# Computed volume per atom and density of crystals of space group P-3m1

The table lists the volume per atom and density of 14 crystals of space group P-3m1, calculated with PBE in VASP. The column for mean atomic mass is derived from the formula of each crystal and involves no calculation.

```json
[
  {"crystal": "NaCu4S4", "mean atomic mass (u)": 45.0, "volume per atom (Å³)": 17.307, "density (g/cm³)": 4.32},
  {"crystal": "NbMo5N6", "mean atomic mass (u)": 54.7, "volume per atom (Å³)": 10.208, "density (g/cm³)": 8.90},
  {"crystal": "Al3CuRh", "mean atomic mass (u)": 49.5, "volume per atom (Å³)": 15.415, "density (g/cm³)": 5.33},
  {"crystal": "Lu2ScGa9", "mean atomic mass (u)": 85.2, "volume per atom (Å³)": 18.419, "density (g/cm³)": 7.68},
  {"crystal": "Sc5TiN6", "mean atomic mass (u)": 29.7, "volume per atom (Å³)": 11.141, "density (g/cm³)": 4.43},
  {"crystal": "Zr2TiS6", "mean atomic mass (u)": 47.0, "volume per atom (Å³)": 18.566, "density (g/cm³)": 4.20},
  {"crystal": "Sc2GaH9", "mean atomic mass (u)": 14.1, "volume per atom (Å³)": 13.225, "density (g/cm³)": 1.77},
  {"crystal": "LiTl2FeF6", "mean atomic mass (u)": 58.6, "volume per atom (Å³)": 16.292, "density (g/cm³)": 5.97},
  {"crystal": "Co6AgIr", "mean atomic mass (u)": 81.7, "volume per atom (Å³)": 12.243, "density (g/cm³)": 11.08},
  {"crystal": "Cu2Pt3", "mean atomic mass (u)": 142.5, "volume per atom (Å³)": 15.335, "density (g/cm³)": 15.43},
  {"crystal": "Ba3TiNb2O9", "mean atomic mass (u)": 52.6, "volume per atom (Å³)": 13.777, "density (g/cm³)": 6.35},
  {"crystal": "Zr2NbN3", "mean atomic mass (u)": 52.9, "volume per atom (Å³)": 11.655, "density (g/cm³)": 7.54},
  {"crystal": "HgPb2Se3", "mean atomic mass (u)": 142.0, "volume per atom (Å³)": 28.155, "density (g/cm³)": 8.37},
  {"crystal": "Cs2RbSn3I9", "mean atomic mass (u)": 123.3, "volume per atom (Å³)": 49.446, "density (g/cm³)": 4.14}
]
```

Cu2Pt3 shows the highest density in the table (15.43 g/cm³). The lowest density belongs to Sc2GaH9 (1.77 g/cm³). As a rule, the density rises as the mean atomic mass rises, although individual crystals deviate. Compare Cs2RbSn3I9 and Ba3TiNb2O9: the mean atomic mass is 123.3 u for Cs2RbSn3I9 and 52.6 u for Ba3TiNb2O9, so Cs2RbSn3I9 has the higher mean atomic mass. Its density is nevertheless lower, at 4.14 g/cm³ against 6.35 g/cm³. With a volume per atom of 49.446 Å³, the atoms of Cs2RbSn3I9 occupy more space than those of Ba3TiNb2O9, which need 13.777 Å³. This outweighs their larger mass and makes Cs2RbSn3I9 the less dense crystal.